# Mean nearest-neighbour distance and band gap of films that contain calcium

The table below lists the mean nearest-neighbour distance and band gap of 7 films that contain calcium, as calculated with HSE06 in the unnamed code.

```
crystal,crystal structure,film,mean nearest-neighbour distance (Å),band gap (eV)
Ca2PtO4(100),Pbam,5.7 Å,2.056,1.39
SrCa4O5(010),C2/m,5.1 Å,2.291,2.50
Ca2SnO4(100),Pbam,5.7 Å,2.100,2.77
CaO2(010),C2/c,3.5 Å,1.719,4.56
Ca2Ge3O8(110),C2/m,15.4 Å,1.887,4.87
CaWO4(101),I4_1/a,9.5 Å,1.868,6.05
CaF2(311),fluorite,21.2 Å,2.293,7.60
```

CaF2(311) stands at the upper end of the range, with a band gap of 7.60 eV, and Ca2PtO4(100) at the lower end, with 1.39 eV. In these data, knowledge of the mean nearest-neighbour distance gives little indication of the band gap. SrCa4O5(010) and CaF2(311) have nearly the same mean nearest-neighbour distance, 2.291 Å and 2.293 Å, yet clearly different values of band gap, 2.50 eV and 7.60 eV.